**Table of energy above the bulk, layer spacing and mean nearest-neighbour distance for sheets that contain selenium**

For 12 sheets that contain selenium, the table reports the energy above the bulk, layer spacing and mean nearest-neighbour distance as calculated with SevenNet-l3i5+D3(BJ) in SevenNet.

```
crystal,form,energy above the bulk (J/m²),layer spacing (Å),mean nearest-neighbour distance (Å)
In6Se5S,2 layers,0.277,8.409,2.63
Th2SeS5,2 layers,0.323,9.134,2.52
Bi2Se2S,2 layers,0.404,9.390,2.88
Ga4Se3S,2 layers,0.312,7.918,2.42
MoSe2,2 layers,0.552,6.365,2.53
Sb2Te2Se,2 layers,0.429,9.849,2.92
Sn2SeS3,2 layers,0.331,5.857,2.60
Bi2Te2Se,2 layers,0.414,9.987,3.05
SnSeS,4 layers,0.337,6.017,2.64
ZrHf2Se6,2 layers,0.447,6.156,2.67
In2TeSe,3 layers,0.262,8.721,2.76
Re3Se4Cl,2 layers,0.426,8.029,2.49
```

MoSe2 shows the highest energy above the bulk in the table, at 0.552 J/m², while In2TeSe shows the lowest energy above the bulk, at 0.262 J/m². Knowing the mean nearest-neighbour distance of a crystal here says little about its energy above the bulk. Among the crystals that contain sulfur, 6 in number, the energy above the bulk averages 0.331 J/m². Among the rest it averages 0.422 J/m².